For 10 films that contain magnesium, the minimum direct gap, electron affinity, ionisation energy and surface energy were calculated with PBE in GPAW. The results follow.

| crystal | crystal structure | film | minimum direct gap (eV) | electron affinity (eV) | ionisation energy (eV) | surface energy (J/m²) |
|---|---|---|---|---|---|---|
| Mg2Pb(110) | antifluorite | 4.9 Å | 0.29 | 3.374 | 3.7 | 0.458 |
| Mg2Sn(111) | antifluorite | 3.9 Å | 0.71 | 3.370 | 3.7 | 0.499 |
| LiMgP(10-10) | P-62m | 22.7 Å | 0.77 | 3.436 | 3.8 | 0.868 |
| MgZnO2(10-10) | R-3m | 4.4 Å | 0.92 | 3.268 | 4.2 | 1.699 |
| MgZnCdO3(11-20) | P3m1 | 8.4 Å | 1.16 | 4.338 | 5.5 | 0.970 |
| MgZn2CdTe4(010) | Cm | 11.2 Å | 1.65 | 3.709 | 5.4 | 0.240 |
| MgCd3Te2Se2(11-20) | P3m1 | 6.8 Å | 1.80 | 3.796 | 5.6 | 0.231 |
| MgCdSeS(11-20) | P3m1 | 8.4 Å | 2.13 | 3.936 | 6.1 | 0.332 |
| MgZnTe2(11-20) | P3m1 | 4.5 Å | 2.76 | 3.050 | 5.8 | 0.205 |
| MgZnF4(010) | Cmmm | 13.5 Å | 3.94 | 4.181 | 8.1 | 0.504 |

For the 5 entries that contain zinc, the mean ionisation energy comes to 5.8 eV. For the rest it is 4.6 eV. Where the minimum direct gap is larger, the ionisation energy is mostly higher too. Compare MgZn2CdTe4(010) and MgZnCdO3(11-20). The minimum direct gap is larger for MgZn2CdTe4(010) (1.65 eV) than for MgZnCdO3(11-20) (1.16 eV), while the ionisation energy is lower for MgZn2CdTe4(010) (5.4 eV) than for MgZnCdO3(11-20) (5.5 eV).